Here we turn to 13 films with (100) faces. Their electron affinity, ionisation energy and minimum direct gap, as calculated with TPSS in VASP, are listed in the table that follows. All crystal structures had first been relaxed with PBE, and the calculations were then carried out on those structures.

```
crystal	crystal structure	film	electron affinity (eV)	ionisation energy (eV)	minimum direct gap (eV)
Ta2Nb3N5(100)	C2	5.2 Å	3.1	3.2	0.229
SrSnN2(100)	P4/nmm	8.0 Å	3.4	3.6	0.301
ZnHg2Te3(100)	Imm2	9.1 Å	4.1	5.1	0.954
SiGe(100)	Pmma	15.8 Å, H-capped	3.7	4.5	1.024
SiSn(100)	Pmma	10.5 Å, H-capped	3.6	4.6	1.053
AlGaInAs3(100)	Imm2	8.3 Å	3.9	5.0	1.175
SiGe2(100)	Pmn2_1	8.0 Å, H-capped	3.3	4.6	1.297
Cd5TeSe4(100)	I-4m2	8.9 Å	4.2	5.5	1.337
TiSiO4(100)	Cmmm	12.6 Å	6.2	7.6	1.423
ZnCd2Se3(100)	I-4m2	6.4 Å	4.0	5.6	1.667
In5As2P3(100)	I-4m2	4.3 Å	3.5	5.2	1.682
Mg5TeSe3S(100)	Imm2	4.3 Å	3.0	5.7	2.767
Al2O3(100)	C2/m	17.4 Å	2.5	6.9	4.552
```

In the table, Al2O3(100) has the largest minimum direct gap and Ta2Nb3N5(100) the smallest, with values of 4.552 eV and 0.229 eV respectively. On the whole, crystals with a larger minimum direct gap also tend to have a higher ionisation energy, although the trend is not without exceptions. Looking closely, SiGe2(100) and ZnHg2Te3(100) do not fit the pattern. The minimum direct gap is 1.297 eV for SiGe2(100) and 0.954 eV for ZnHg2Te3(100), while the ionisation energy is 4.6 eV for SiGe2(100) and 5.1 eV for ZnHg2Te3(100), so the ionisation energy of SiGe2(100) is lower.